The following values are calculated, not measured: shear modulus, formation energy and bulk modulus for 8 crystals of space group Fm-3m that contain fluorine, obtained with SevenNet-l3i5 in SevenNet 0.13.0.

| crystal | shear modulus (GPa) | formation energy (eV/atom) | bulk modulus (GPa) |
|---|---|---|---|
| RbKMg2F6 | 41.7 | −3.309 | 64.6 |
| K2MgZnF6 | 37.3 | −2.968 | 69.9 |
| KNaZn2F6 | 32.6 | −2.541 | 72.7 |
| RbKCa2F6 | 26.5 | −3.496 | 46.0 |
| RbKCd2F6 | 23.1 | −2.486 | 56.0 |
| Na6Se2ClO8F | 20.1 | −1.577 | 37.5 |
| Cs2CaHgF6 | 16.9 | −2.763 | 45.4 |
| Na6Te2ClO8F | 13.9 | −1.573 | 30.1 |

The shear modulus and the formation energy broadly move in opposite directions. Crystals with a higher shear modulus mostly have a lower formation energy. One departure from the trend: K2MgZnF6 has a higher shear modulus than RbKCa2F6 (37.3 GPa versus 26.5 GPa), while its formation energy is higher (−2.968 eV/atom versus −3.496 eV/atom). The 3 crystals that contain sodium have a mean formation energy of −1.897 eV/atom, against −3.004 eV/atom for the others.